Listed here are 10 crystals of two elements with their densities of states near the Fermi level. The values come from calculations with r2SCAN, run in VASP 6.6.1. All structures were first relaxed with PBE. The column of mean atomic masses is taken from the formulas and not from the calculations.

```
crystal            DOS within 0.2 eV of the Fermi level (states/eV per atom)  mean atomic mass (u)
NiTe2 (CdI2 type)                                                      0.517                 104.6
Zr3Si2 (P4/mbm)                                                        0.716                  66.0
CoAg (Cmmm)                                                            0.610                  83.4
CuF2 (P2_1/c)                                                          0.623                  33.8
WPb2 (P6_422)                                                          0.569                 199.4
HfW (Cmmm)                                                             1.125                 181.2
VB (Cmcm)                                                              0.289                  30.9
Zr3O (P6_322)                                                          0.630                  72.4
AlAg (R-3m)                                                            0.261                  67.4
FeS (zinc blende)                                                      0.730                  44.0
```

Sorting the table by mean atomic mass does not bring the densities of states near the Fermi level into any clear order. Between AlAg, at 0.261 states/eV per atom, and HfW, at 1.125 states/eV per atom, lie all other densities of states near the Fermi level of the table.